## The band gap and effective electron mass of crystals that contain phosphorus, as calculated

Below, the band gap and effective electron mass are listed for 14 crystals that contain phosphorus. These values were obtained from calculations with PBEsol in GPAW. The mean atomic mass in the table was not calculated but follows from the formula of each crystal.

```
crystal     structure  band gap (eV)  mean atomic mass (u)  electron mass (mₑ)
Na4PC4N3         Fmm2           3.09                  17.7               1.560
Li3PS4          I-42m           2.77                  22.5               1.141
Al3InP4         P-43m           1.64                  40.0               0.455
CsInP2S6         Imm2           1.30                  50.2               0.750
Cs2Ni3P2I2       Fmm2           1.25                  84.2               0.765
B3AsP2          I-4m2           1.08                  28.2               0.313
AlIn3P4            Cm           1.07                  61.9               0.091
Mg6SbAs2P        Fmm2           0.91                  44.8               0.170
Li4Zn4AsP3      P-43m           0.89                  38.1               0.289
Li2Zn2AsP       P-4m2           0.85                  41.8               0.290
Zn3CdP8          C222           0.79                  46.4               0.274
Ga5InAs3P3         Pm           0.64                  65.1               0.058
Al4SbP3         P-43m           0.48                  40.3               0.230
Mg3Cd3P4        P-42m           0.41                  53.4               0.073
```

A tendency can be seen for the effective electron mass to be larger where the band gap is larger. Against this tendency, AlIn3P4 has a larger band gap than Li2Zn2AsP (1.07 eV against 0.85 eV) and still a smaller effective electron mass (0.091 mₑ against 0.290 mₑ).